Results for crystals that contain lanthanum: band gap and mean nearest-neighbour distance

The band gap and mean nearest-neighbour distance of 9 crystals that contain lanthanum were computed with CP2K 2026.2, using PBE, and are shown in the following table.

\begin{tabular}{lrr}
\hline
crystal & band gap (eV) & mean nearest-neighbour distance (Å) \\
\hline
NaLaSeO (R3m) & 2.043 & 2.6429 \\
CaLa2HfO6 (P2\_1/c) & 4.830 & 2.1682 \\
KLaRuO4 (I4mm) & 0.000 & 2.1192 \\
La2MoO6 (I-42m) & 3.533 & 2.0765 \\
LaNiC2 (Amm2) & 0.000 & 1.8818 \\
LaYCl6 (P-6) & 4.169 & 2.8842 \\
NaLaPb2O6 (Amm2) & 0.000 & 2.2041 \\
La2ZnP2Te (P-6m2) & 1.129 & 2.6500 \\
LaS (rock salt) & 0.000 & 2.9471 \\
\hline
\end{tabular}

Knowing the mean nearest-neighbour distance of a crystal in this table tells little about its band gap. CaLa2HfO6 and NaLaPb2O6 have nearly the same mean nearest-neighbour distance (2.1682 Å and 2.2041 Å) but clearly different band gap (4.830 eV and 0.000 eV).

As a rule, PBE yields band gaps below the measured values.